**A table of arsenic-doped crystals that contain silicon with their change in volume per atom and distance to the site's neighbours**

The table below lists the change in volume per atom and distance to the site's neighbours of 6 arsenic-doped crystals that contain silicon, all calculated with r2SCAN+D3(BJ) in the unnamed code.

\begin{tabular}{lrrrr}
\hline
crystal & crystal structure & defect & change in volume (\%) & mean distance to neighbours (Å) \\
\hline
SiTe2 & CdI2 type & As-doped, cell of 54 atoms & -0.81 & 2.4771 \\
SiGe6Sn5 & P31m & As-doped, cell of 36 atoms & 0.76 & 2.6576 \\
ZnAg2SiS4 & Pc & As-doped, cell of 32 atoms & 0.77 & 2.4561 \\
BaSi2 & P4\_332 & As-doped, cell of 24 atoms & 1.10 & 2.5814 \\
CdCu2SiS4 & Pmn2\_1 & As-doped, cell of 32 atoms & 1.13 & 2.3859 \\
In2Si2O7 & Fd-3m & As-doped, cell of 44 atoms & 5.03 & 2.3446 \\
\hline
\end{tabular}

Of all the crystals listed, As-doped SiGe6Sn5 has the largest distance to the site's neighbours, 2.6576 Å, while As-doped In2Si2O7 has the smallest, 2.3446 Å. Here the two properties run against each other: where the change in volume per atom is larger, the distance to the site's neighbours is usually smaller. An exception appears with As-doped SiGe6Sn5 and As-doped SiTe2. Although As-doped SiGe6Sn5 has the larger change in volume per atom (0.76 % against −0.81 %), its distance to the site's neighbours of 2.6576 Å is larger than the 2.4771 Å of As-doped SiTe2.